Listed below are 6 crystals that contain oxygen together with their density, Fermi velocity and mean nearest-neighbour distance. These values were obtained from PBE+D3(BJ) calculations in ABINIT 10.8.3.

```
crystal,structure,density (g/cm³),mean Fermi velocity (×10⁵ m/s),mean nearest-neighbour distance (Å)
AlCuO2,P4/mmm,4.8,1.79,1.959
GaCuO2,P4mm,5.6,5.12,1.993
CuSnO2,P4mm,5.8,3.43,2.028
CuBiO2,P4mm,8.9,5.22,2.123
HgBiO2,P4mm,10.2,1.58,2.293
AuBiO2,P4mm,11.7,2.28,2.310
```

Ordering the crystals by mean nearest-neighbour distance gives exactly the same sequence as ordering them by density, without exception. The largest mean nearest-neighbour distance in the table belongs to AuBiO2 (2.310 Å). The smallest belongs to AlCuO2 (1.959 Å).